For 10 point defects in crystals that contain tellurium, the outward shift of the neighbours and gap between filled and empty levels were calculated with PBE in GPAW 26.7.0. The results are listed in the table below.

```
crystal,crystal structure,defect,mean outward shift of neighbours (Å),gap between filled and empty levels (eV)
ZnCdTe2,P3m1,"Zn-on-Te antisite (next to 1 Cd and 3 Zn), cell of 36 atoms",0.086,0.000
Ge7Te4SeS2,Cm,"Ge vacancy (site 3 of 7), cell of 41 atoms",0.298,0.000
AlGaAg2Te4,I-4,"Ag vacancy (site 2 of 2), cell of 31 atoms",-0.197,0.000
Zn5TeC2,P-62m,"Zn vacancy (site 2 of 2), −2% biaxial strain in the (0001) plane, cell of 23 atoms",0.034,0.000
Zn4Te3Se,R3m,"Zn vacancy (site 4 of 4), cell of 31 atoms",-0.162,0.000
SnBiSbTe4,–,"Te vacancy (next to 3 Sb and 3 Sn), sheet, cell of 27 atoms",-0.109,0.106
Zn3Cd3TeS5,P3m1,"Zn-on-Cd antisite (site 3 of 3), cell of 36 atoms",-0.147,0.154
GaTe,–,"Te-on-Ga antisite (site 3 of 3), sheet, cell of 36 atoms",0.359,0.330
Zn2TeSe,P3m1,"Te vacancy (site 1 of 3), cell of 35 atoms",-0.361,0.457
Bi3SbTe6,–,"Sb-on-Bi antisite (site 1 of 3), sheet, cell of 20 atoms",-0.057,0.752
```

Here the outward shift of the neighbours and the gap between filled and empty levels do not vary together in any recognizable way.